Crystals that contain platinum: band gaps

For 10 crystals that contain platinum, I calculated the band gaps with HSE06 in VASP. The results are in the table below. The crystal structures had been relaxed beforehand with PBEsol. Unlike the other columns, the mean atomic mass is taken from the formula rather than from the calculations.

| crystal | structure | band gap (eV) | mean atomic mass (u) |
|---|---|---|---|
| CoPt3 | Cu3Au type | 0.00 | 161 |
| Cs2Pt | P6_3/mmc | 2.61 | 154 |
| PtPbTeS | R3m | 0.00 | 140 |
| Cd4Pt | Ccce | 0.00 | 129 |
| Pd3Pt5Se8 | P1 | 0.66 | 120 |
| PtGe4Te3Se2 | Cm | 0.00 | 103 |
| Rb4PtSnBr12 | P-3m1 | 2.44 | 90 |
| PtP2 | Pa-3 | 1.81 | 86 |
| PtN2 | Pa-3 | 2.57 | 74 |
| PtAs2O6 | P-31m | 0.00 | 49 |

For Cs2Pt and PtN2, the band gap hardly differs (2.61 eV against 2.57 eV), while the mean atomic mass differs clearly (154 u against 74 u). In this table, the band gap and the mean atomic mass do not appear to be related in any clear way.